Table of calculated formation energy, melting point and elastic constant C13: crystals of space group I-42d

The values in this table come from r2SCAN calculations in VASP 6.6.1 and cover the formation energy, melting point and elastic constant C13 of 7 crystals of space group I-42d. Melting points come from a machine-learned potential, with a correction to r2SCAN.

```
crystal  formation energy (eV/atom)  melting point (K)  C13 (GPa)
CdSiP2                        −0.28             1377.7      67.21
AlAgS2                        −0.92             1346.3      61.84
AgGaS2                        −0.64             1296.7      60.32
CdGeAs2                       −0.15              956.6      48.69
BeGeAs2                       −0.25             1360.2      47.67
InAgSe2                       −0.53             1021.7      45.87
AlAgTe2                       −0.44              992.7      40.52
```

We find no clear link between the formation energy and the elastic constant C13 in this set. The highest formation energy belongs to CdGeAs2 (−0.15 eV/atom), the lowest to AlAgS2 (−0.92 eV/atom).